Calculations with r2SCAN in GPAW supplied the minimum direct gaps shown below for 11 crystals of space group R-3. The mean atomic mass is not a calculated result but follows directly from the formula.

| crystal | mean atomic mass (u) | minimum direct gap (eV) |
|---|---|---|
| KBaI3 | 111.4 | 4.7 |
| LuSbO3 | 68.9 | 3.7 |
| LaSn2BiO6 | 68.1 | 1.8 |
| ScCu3Se3 | 67.5 | 1.1 |
| LaTaSn2O6 | 65.3 | 3.0 |
| CdTiO3 | 41.7 | 3.6 |
| RbSn2P3O12 | 33.8 | 4.6 |
| NaNbO3 | 32.8 | 4.6 |
| SiGe3O8 | 31.2 | 2.4 |
| TiMnO3 | 30.2 | 1.9 |
| Al6MoO12 | 23.7 | 2.8 |

No consistent connection between the mean atomic mass and the minimum direct gap can be seen among these crystals. Although the mean atomic mass of LuSbO3 (68.9 u) is close to that of LaSn2BiO6 (68.1 u), the minimum direct gap is 3.7 eV for the one and 1.8 eV for the other.